The following table holds calculated change in volume per atom and distance to the site's neighbours for 6 point defects in crystals that contain nickel. The calculations used MACE-MPA-0+D3(BJ) and were run in MACE.

```
crystal	crystal structure	defect	change in volume (%)	mean distance to neighbours (Å)
Rb2NiTe2	Immm	P-doped, cell of 35 atoms	-1.36	2.219
NiSnF6	R-3	In-doped, cell of 32 atoms	-0.59	2.094
ZrNiSn	half-Heusler	25% Cu	0.39	2.653
Y2NiPdBi2	R3m	Cu-doped, cell of 24 atoms	0.41	2.843
TiNiSn	I-4m2	Au-doped, +0.75% biaxial strain in the (001) plane, cell of 24 atoms	1.67	2.696
NiBr2	R-3m	14.3% In	3.80	2.693
```

In most cases, where the change in volume per atom is larger, the distance to the site's neighbours is larger too. NiBr2 with 14.3% In and Cu-doped Y2NiPdBi2 depart from this pattern. The change in volume per atom is larger for NiBr2 with 14.3% In (3.80 %) than for Cu-doped Y2NiPdBi2 (0.41 %), yet the distance to the site's neighbours of NiBr2 with 14.3% In, at 2.693 Å, is smaller than the 2.843 Å found for Cu-doped Y2NiPdBi2. The change in volume per atom ranges from -1.36 % for P-doped Rb2NiTe2 to 3.80 % for NiBr2 with 14.3% In.